The following table contains the calculated mean nearest-neighbour distance and maximum zone-centre phonon frequency without LO shift for 7 crystals of four elements. All values were obtained with PET-OMat-S in UPET.

| crystal | structure | mean nearest-neighbour distance (Å) | max. phonon at Γ, no LO shift (cm⁻¹) |
|---|---|---|---|
| KLaZr2Se6 | P4/mmm | 2.8186 | 254 |
| MnFe2CoNi8 | P4/mmm | 2.4882 | 281 |
| HfNiSiGe | Pm | 2.4744 | 351 |
| Mg2NbBiN4 | I-4m2 | 2.2274 | 460 |
| CrMo2Si2N5 | R3m | 1.9783 | 702 |
| HfSiSn2O8 | I-4 | 1.8887 | 797 |
| HfTiW2O10 | Pmm2 | 1.9000 | 940 |

Among these crystals, the maximum zone-centre phonon frequency without LO shift reached its maximum of 940 cm⁻¹ for HfTiW2O10 and its minimum of 254 cm⁻¹ for KLaZr2Se6. A tendency was seen for the mean nearest-neighbour distance to be smaller in crystals with a higher maximum zone-centre phonon frequency without LO shift. For HfTiW2O10 and HfSiSn2O8, the relation was reversed: HfTiW2O10 had the higher maximum zone-centre phonon frequency without LO shift (940 cm⁻¹, compared with 797 cm⁻¹), yet its mean nearest-neighbour distance (1.9000 Å) was larger than that of HfSiSn2O8 (1.8887 Å). Averaged over the 3 crystals that contain hafnium, the maximum zone-centre phonon frequency without LO shift was 696 cm⁻¹, whereas the average over the rest was 424 cm⁻¹. These results do not indicate whether every crystal can be made. Some of the structures exist only as theoretical proposals.